### Data set: band gap and effective electron mass of crystals of two elements

We calculate the band gap and effective electron mass of 6 crystals of two elements with HSE06+D3(BJ), running VASP, and collect the results in this table. Before these calculations, we relax all crystal structures with r2SCAN+D3(BJ). The formula alone fixes the mean atomic mass, so this column is not a calculated result.

| crystal | mean atomic mass (u) | band gap (eV) | electron mass (mₑ) |
|---|---|---|---|
| HgSe (Pnma) | 139.78 | 1.79 | 0.27 |
| SnO (Pmn2_1) | 67.35 | 2.06 | 0.34 |
| GeS2 (P4_2/nmc) | 45.58 | 2.36 | 0.24 |
| SiS2 (P4_2/nmc) | 30.74 | 2.60 | 0.38 |
| C5Br4 (P2_1/c) | 42.19 | 2.75 | 1.63 |
| RuO4 (C2/c) | 33.01 | 3.50 | 2.20 |

GeS2 shows the smallest effective electron mass (0.24 mₑ), while RuO4 shows the largest (2.20 mₑ). A larger band gap generally goes with a larger effective electron mass in this table. GeS2 and HgSe run against this tendency: GeS2 has the larger band gap (2.36 eV against 1.79 eV), yet its effective electron mass is smaller (0.24 mₑ against 0.27 mₑ).